## Maximum gap near the Fermi level and maximum atomic spin moment in point defects in crystals that contain oxygen

Here are 6 point defects in crystals that contain oxygen, each with its maximum gap near the Fermi level and maximum atomic spin moment. None of these numbers is measured. They come from LDA calculations that I ran in FLEUR. Before these calculations, I had relaxed the crystal structures with r2SCAN.

| crystal | crystal structure | defect | max. gap near the Fermi level (eV) | max. spin moment of an atom (μB) |
|---|---|---|---|---|
| Mg2ZnO3 | P-6m2 | 25% Cu | 0.2 | 0.596 |
| SrTiO3 | I4/mcm | 16.7% N | 0.8 | 0.456 |
| Li2O | antifluorite | P-doped, cell of 48 atoms | 3.0 | 0.442 |
| In2O3 | R-3c | 25% Li | 2.0 | 0.333 |
| In2CdO4 | spinel | 25% Mg | 1.3 | 0.117 |
| CaWO4 | I4_1/a | Ta-doped, cell of 24 atoms | 3.9 | 0.106 |

If I sort the table by maximum gap near the Fermi level, Ta-doped CaWO4 comes out on top at 3.9 eV and Mg2ZnO3 with 25% Cu at the bottom at 0.2 eV. I see a general tendency for the maximum gap near the Fermi level to be smaller when the maximum atomic spin moment is larger. It is a tendency, not a law. P-doped Li2O and In2CdO4 with 25% Mg break the pattern. With 0.442 μB, P-doped Li2O has the larger maximum atomic spin moment (against 0.117 μB for In2CdO4 with 25% Mg), while its maximum gap near the Fermi level of 3.0 eV is larger than the 1.3 eV of In2CdO4 with 25% Mg.